# Mean nearest-neighbour distance, band gap and formation energy in crystals that contain oxygen, calculated values

Below are 7 crystals that contain oxygen. The columns give their mean nearest-neighbour distance, band gap and formation energy. These values come from optB88-vdW calculations in SIESTA. The column for mean atomic mass needs no calculation. It follows directly from the formula.

| crystal | structure | mean nearest-neighbour distance (Å) | mean atomic mass (u) | band gap (eV) | formation energy (eV/atom) |
|---|---|---|---|---|---|
| InCu3O2 | Pmma | 1.96 | 56 | 0.00 | -0.4969 |
| SnPbCO | P3m1 | 2.26 | 88 | 0.00 | 0.0065 |
| CdGe2SnO5 | P3m1 | 2.15 | 51 | 0.00 | -1.1394 |
| W2MoO9 | P-3m1 | 1.91 | 51 | 0.20 | -2.2880 |
| SnPbO3 | Amm2 | 2.14 | 75 | 0.54 | -1.6252 |
| MgZnO2 | Cm | 1.99 | 30 | 2.14 | -2.4520 |
| ZrGeO4 | I4_1/a | 1.87 | 38 | 3.52 | -2.7892 |

Consider the 3 crystals that contain tin. On average their band gap is 0.18 eV. The other crystals average 1.47 eV. Crystals with a larger band gap mostly have a lower formation energy. This is a tendency, not a strict rule. An exception: SnPbO3 has a band gap of 0.54 eV, above the 0.20 eV of W2MoO9. Its formation energy, -1.6252 eV/atom, is higher than the -2.2880 eV/atom of W2MoO9.